For 10 titanium vacancies, the outward shift of the neighbours, defect formation energy and maximum shift of a host atom were calculated with PBEsol using VASP 6.6.1. The results are tabulated below.

```
crystal   crystal structure                                                                                defect  mean outward shift of neighbours (Å)  defect formation energy (eV)  max. shift of a host atom (Å)
HfTi2CN2               P3m1  Ti vacancy (next to 6 N), +2.4% biaxial strain in the (0001) plane, cell of 23 atoms                                   0.1                         4.277                           0.10
HfTiCN                  R3m                                                          Ti vacancy, cell of 27 atoms                                   0.1                         5.954                           0.12
TiSiC2                 P3m1                                            Ti vacancy (site 3 of 3), cell of 35 atoms                                   0.1                         7.572                           0.23
TiIrSi2              Pmc2_1                                                          Ti vacancy, cell of 31 atoms                                  -0.1                         1.448                           0.21
Ti2N               P4_2/mnm                                                          Ti vacancy, cell of 23 atoms                                   0.0                         4.078                           0.10
Ti2AlMo             Heusler                                                          Ti vacancy, cell of 31 atoms                                  -0.1                         3.092                           0.14
ZrTiSi4                Amm2                                                          Ti vacancy, cell of 29 atoms                                  -0.1                         2.982                           0.15
TiO2               P4_2/mnm                 Ti vacancy, −1.2% biaxial strain in the (001) plane, cell of 23 atoms                                   0.2                        15.125                           0.42
HfTi3N4              P4/mmm                                            Ti vacancy (site 1 of 2), cell of 31 atoms                                   0.1                         3.284                           0.12
SrTiO3     cubic perovskite                                                          Ti vacancy, cell of 39 atoms                                   0.1                        15.094                           0.12
```

Across these crystals, the maximum shift of a host atom showed no clear dependence on the defect formation energy. Averaged over the 4 crystals that contain nitrogen, the maximum shift of a host atom was 0.11 Å, against 0.21 Å for the rest. The maximum shift of a host atom of the Ti vacancy in TiO2 (0.42 Å) differed clearly from that of the Ti vacancy in SrTiO3 (0.12 Å), even though their defect formation energy was nearly equal (15.125 eV and 15.094 eV). The defects were neutral. Their energies were taken with atoms exchanged with the pure elements.